A table of band gap, ionisation energy and electron affinity for films that contain scandium

What we had here were 8 films that contain scandium, and for each of them we calculated the band gap, ionisation energy and electron affinity with PBE, using SIESTA. All the crystal structures had been relaxed beforehand with LDA, and those were the structures the calculations used.

```
crystal          crystal structure    film  band gap (eV)  ionisation energy (eV)  electron affinity (eV)
ScAlN2(11-20)                P-6m2   5.2 Å          1.126                     3.4                   2.245
ScInN2(110)                 P4/mmm   9.0 Å          0.262                     3.6                   3.366
Sc2InN3(11-20)                P3m1   6.9 Å          1.406                     3.7                   2.308
Sc2AlIn3N6(010)               C2/m  14.3 Å          0.657                     3.7                   3.060
ScInCdO4(11-20)                R3m   5.1 Å          1.505                     5.1                   3.554
ScZnAlO4(11-20)                R3m   4.8 Å          3.118                     5.5                   2.386
ScAlO3(11-20)                  R3c   5.0 Å          4.056                     6.4                   2.344
Cs2NaScF6(110)               Fm-3m   6.1 Å          6.323                     7.3                   0.984
```

For ionisation energy, the range ran from 3.4 eV for ScAlN2(11-20) up to 7.3 eV for Cs2NaScF6(110). Crystals whose band gap was larger usually had an ionisation energy that was higher as well, with some exceptions. One exception was ScAlN2(11-20) against ScInN2(110). ScAlN2(11-20) had the larger band gap (1.126 eV against 0.262 eV), yet its ionisation energy was lower, 3.4 eV against 3.6 eV. Among the 4 crystals that contain nitrogen, the average ionisation energy was 3.6 eV, against 6.1 eV among all the others.